This section reports calculated mean nearest-neighbour distance, layer spacing and energy above the bulk for 9 sheets that contain sulfur. All values were obtained with r2SCAN+D3(BJ)-ATM as implemented in the unnamed plane-wave code.

| crystal | form | mean nearest-neighbour distance (Å) | layer spacing (Å) | energy above the bulk (J/m²) |
|---|---|---|---|---|
| MoS2 | 4 layers | 2.4022 | 6.23 | 0.32 |
| CaBiS2F | 2 layers | 2.4982 | 13.77 | 0.51 |
| ReMoS4 | 3 layers | 2.3798 | 6.19 | 0.34 |
| Li3AlGa2S6 | 3 layers | 2.3185 | 5.15 | 0.25 |
| GaS | 2 layers | 2.3273 | 7.82 | 0.22 |
| Nb2PdSe2S4 | 2 layers | 2.4270 | 6.02 | 0.34 |
| ZnIn2S4 | 2 layers | 2.4210 | 12.45 | 0.60 |
| SnS2 | 3 layers | 2.5704 | 6.01 | 0.23 |
| ZrHfS4 | 3 layers | 2.5458 | 5.91 | 0.27 |

At the two ends of the range in mean nearest-neighbour distance are Li3AlGa2S6, with 2.3185 Å, and SnS2, with 2.5704 Å. For the crystals listed, the mean nearest-neighbour distance gives no reliable indication of the energy above the bulk.